## On the density of states near the Fermi level, outward shift of the neighbours and defect formation energy of point defects in crystals that contain silicon

We calculated the density of states near the Fermi level, outward shift of the neighbours and defect formation energy of 11 point defects in crystals that contain silicon with PBE, running GPAW 26.7.0, and the values are set out in the table below.

```
crystal,crystal structure,defect,DOS within 0.4 eV of the Fermi level (states/eV per atom),mean outward shift of neighbours (Å),defect formation energy (eV)
Y10Si3Ge3,P-62m,"Y vacancy (next to 3 Ge), cell of 31 atoms",0.7,0.101,3.03
MoSiC2,P6_3mc,"C-on-Si antisite, cell of 32 atoms",0.5,-0.233,3.44
WSiC2,P3m1,"C-on-Si antisite (site 1 of 2), cell of 32 atoms",0.3,-0.217,3.22
Li2CdSiGe2,R3m,"Si vacancy, cell of 23 atoms",0.2,-0.523,0.28
SrAl2Si2,P-3m1,"Al-on-Si antisite, cell of 30 atoms",0.2,0.033,1.18
W3Si4Ge2,Fmm2,"W vacancy (next to 2 Ge and 8 Si), cell of 26 atoms",0.2,-0.025,2.72
Si2GeC,Cm,"Si-on-C antisite, +2% biaxial strain in the (10-10) plane, cell of 32 atoms",0.2,0.331,-1.15
Si6GeC5,Cm,"Si-on-C antisite (site 5 of 5), cell of 24 atoms",0.1,0.232,3.01
SnGeSiC,P3m1,"Si-on-Ge antisite, cell of 36 atoms",0.1,-0.033,-0.10
Si2Ge3Sn,P3m1,"Ge-on-Sn antisite, cell of 24 atoms",0.1,-0.116,-0.26
Si4Ge3C,P-43m,"Si-on-C antisite, cell of 32 atoms",0.1,0.356,-1.74
```

The defect formation energy ranged from −1.74 eV for the Si-on-C antisite in Si4Ge3C to 3.44 eV for the C-on-Si antisite in MoSiC2. As a tendency, the density of states near the Fermi level increased along with the defect formation energy across the table. This did not hold for the Si-on-C antisite in Si6GeC5 and the Si-on-C antisite in Si2GeC. The defect formation energy of the Si-on-C antisite in Si6GeC5 was higher (3.01 eV against −1.15 eV), while its density of states near the Fermi level was lower (0.1 states/eV per atom against 0.2 states/eV per atom). A similar defect formation energy did not mean a similar density of states near the Fermi level. The crystals the Y vacancy in Y10Si3Ge3 and the Si-on-C antisite in Si6GeC5 had a defect formation energy of 3.03 eV and 3.01 eV, but a density of states near the Fermi level of 0.7 states/eV per atom and 0.1 states/eV per atom.

The defects were neutral, and their energies referred to atoms exchanged with the pure elements.